### Computed work function, mean nearest-neighbour distance and surface energy for a set of films that contain germanium

Below are 9 films that contain germanium with their work function, mean nearest-neighbour distance and surface energy. Every value comes from a PBEsol calculation in GPAW 26.7.0.

| crystal | crystal structure | film | work function (eV) | mean nearest-neighbour distance (Å) | surface energy (J/m²) |
|---|---|---|---|---|---|
| Sr2Ge(010) | Pnma | 10.2 Å | 2.73 | 3.1084 | 0.645 |
| Ba3Ge2(100) | P4_32_12 | 9.4 Å | 2.30 | 2.9901 | 0.601 |
| Hf3Ge2(100) | P4/mbm | 7.1 Å | 3.96 | 2.6877 | 2.380 |
| TiGe2(010) | Fddd | 4.3 Å | 4.66 | 2.6011 | 1.659 |
| MoSiGe(110) | C2/m | 6.0 Å | 4.92 | 2.5392 | 2.189 |
| RuGe(001) | P2_13 | 9.7 Å | 4.67 | 2.4567 | 1.917 |
| FeGe2(101) | I4/mcm | 7.5 Å | 4.50 | 2.4244 | 1.301 |
| FeGe(10-10) | P6/mmm | 15.6 Å | 4.59 | 2.4183 | 1.666 |
| CoNiSiGe(110) | Pmm2 | 4.4 Å | 4.89 | 2.3091 | 1.282 |

In general, the mean nearest-neighbour distance is smaller where the work function is larger, though not in every case. Compare MoSiGe(110) with FeGe(10-10): a larger work function for MoSiGe(110) (4.92 eV against 4.59 eV) comes with a larger mean nearest-neighbour distance (2.5392 Å against 2.4183 Å).